## Table: distance to the site's neighbours, maximum atomic spin moment, change in volume per atom and maximum gap near the Fermi level of point defects in crystals that contain zinc

The table below lists the distance to the site's neighbours, maximum atomic spin moment, change in volume per atom and maximum gap near the Fermi level of 10 point defects in crystals that contain zinc, calculated with PBEsol in the unnamed code.

```
crystal     crystal structure                      defect  mean distance to neighbours (Å)  max. spin moment of an atom (μB)  change in volume (%)  max. gap near the Fermi level (eV)
Zn2PN3                 Cmc2_1  Se-doped, cell of 36 atoms                             2.31                             0.108                   4.7                                1.32
Zn2AlCuS4               I-42m  Pb-doped, cell of 40 atoms                             2.65                             0.110                   2.7                                1.14
Zn2GaNO2               Cmc2_1  Cd-doped, cell of 36 atoms                             2.15                             0.252                   1.9                                0.62
KZn2BBr2O3                R32  Sb-doped, cell of 63 atoms                             2.24                             0.204                   1.8                                2.50
ZnF2                     Pbcn                    12.5% Cu                             2.03                             0.719                   0.1                                1.78
MgZn6CdO8                  Cm   N-doped, cell of 32 atoms                             1.98                             0.334                   0.0                                0.55
Mg2ZnO3                 P-3m1  Cu-doped, cell of 54 atoms                             2.13                             0.617                  -0.1                                1.90
ZnO               zinc blende  Ni-doped, cell of 54 atoms                             1.94                             1.528                  -0.1                                0.22
ZnS               zinc blende  Co-doped, cell of 54 atoms                             2.25                             2.159                  -0.4                                0.84
ZnSnF6                    R-3  Ga-doped, cell of 32 atoms                             1.91                             0.094                  -3.9                                3.83
```

At the top of the range for distance to the site's neighbours is Pb-doped Zn2AlCuS4, with 2.65 Å. At the bottom is Ga-doped ZnSnF6, with 1.91 Å. Crystals with a larger distance to the site's neighbours tend to have a larger change in volume per atom as well, although the trend is not perfect. Co-doped ZnS and ZnF2 with 12.5% Cu go against this tendency. The distance to the site's neighbours is larger for Co-doped ZnS (2.25 Å) than for ZnF2 with 12.5% Cu (2.03 Å), whereas the change in volume per atom of Co-doped ZnS, -0.4 %, is smaller than that of ZnF2 with 12.5% Cu, 0.1 %.